The following defect formation energy and maximum shift of a host atom of 8 point defects in crystals that contain oxygen come from calculations I ran in VASP with PBEsol.

```
crystal    crystal structure                                             defect  defect formation energy (eV)  max. shift of a host atom (Å)
ZrHfO4                 P-4m2                Hf-on-Zr antisite, cell of 24 atoms                          −0.3                            0.0
SrCaTi2O6              I-42m                Sr-on-Ca antisite, cell of 40 atoms                          −0.1                            0.1
SrMnO3                I4/mcm          O vacancy (site 1 of 2), cell of 39 atoms                           2.6                            0.2
Bi2SeO2               I4/mmm                Se-on-Bi antisite, cell of 25 atoms                           3.0                            0.2
Mg2SiSnO6                 R3  Si-on-Mg antisite (site 2 of 2), cell of 40 atoms                           4.7                            0.4
VSnO4                   Cmmm                       Sn vacancy, cell of 23 atoms                           3.3                            0.4
MgTi4O8                 R-3m         Ti vacancy (site 1 of 2), cell of 25 atoms                           4.4                            0.6
Si3SnO8                 Immm          O vacancy (site 2 of 3), cell of 35 atoms                           3.9                            0.8
```

The O vacancy in Si3SnO8 has the largest maximum shift of a host atom in the table, at 0.8 Å, and the Hf-on-Zr antisite in ZrHfO4 the smallest, at 0.0 Å. I see a general tendency for maximum shift of a host atom and defect formation energy to increase together. The O vacancy in Si3SnO8 goes against this. Its maximum shift of a host atom is larger than that of the Si-on-Mg antisite in Mg2SiSnO6 (0.8 Å against 0.4 Å), yet its defect formation energy is lower (3.9 eV against 4.7 eV). Averaged over the 3 crystals that contain tin, the maximum shift of a host atom is 0.5 Å. For the rest it is 0.2 Å.

The defect energies are for neutral defects, with atoms exchanged with the pure elements.